**Crystals that contain oxygen: calculated minimum direct gaps**

The values in the table below are the minimum direct gaps of 21 crystals that contain oxygen, calculated with HSEsol using the unnamed code. The crystal structures themselves had been relaxed beforehand with PBE. Unlike the other columns, the mean atomic mass was not calculated but simply taken from the formula.

```
crystal     structure  minimum direct gap (eV)  mean atomic mass (u)
MgZn2O3          P3m1                    2.792                  33.8
Mg4CdO5          I4/m                    4.517                  29.0
ScCoO3           R-3c                    3.011                  30.4
NaNbO3            R-3                    5.580                  32.8
AlGaO3             Cm                    4.846                  28.9
AlGa3O6            Cm                    4.316                  33.2
CaTiO3           P4mm                    4.545                  27.2
KTaAl2O6         P4mm                    2.095                  37.0
MgO          wurtzite                    4.896                  20.2
MgSc2PbO6       P-6m2                    1.916                  41.7
HfSnO4          P-3m1                    3.713                  60.2
ScAlO3            R32                    6.304                  24.0
KTaBi2O6         P4mm                    2.799                  73.4
Ba2SrSn3O9       Cmmm                    2.384                  57.5
ZrTi3O8            Cm                    4.494                  30.2
ZnCdSiO4         Pmma                    2.587                  38.6
K4NbSbO6           P3                    3.951                  38.9
CoAgO2       P6_3/mmc                    2.923                  49.7
LaRhO3           R-3c                    2.228                  58.0
ZrHfTi2O8        Pmmm                    3.351                  41.1
Sr2MgMoO6       Fm-3m                    3.356                  39.1
```

The minimum direct gap tends to move opposite to the mean atomic mass, in the sense that crystals whose mean atomic mass is higher mostly have a smaller minimum direct gap. HfSnO4 and KTaAl2O6 go against the trend. With a mean atomic mass of 60.2 u, HfSnO4 lies above KTaAl2O6 at 37.0 u, while its minimum direct gap is larger, at 3.713 eV against 2.095 eV. A further case is KTaBi2O6 set against MgSc2PbO6. Even though the mean atomic mass of KTaBi2O6 (73.4 u) is higher than that of MgSc2PbO6 (41.7 u), its minimum direct gap is larger, at 2.799 eV compared with 1.916 eV for MgSc2PbO6.

Calculations of this kind don't show whether all of these crystals can actually be made, and some of them exist only on paper.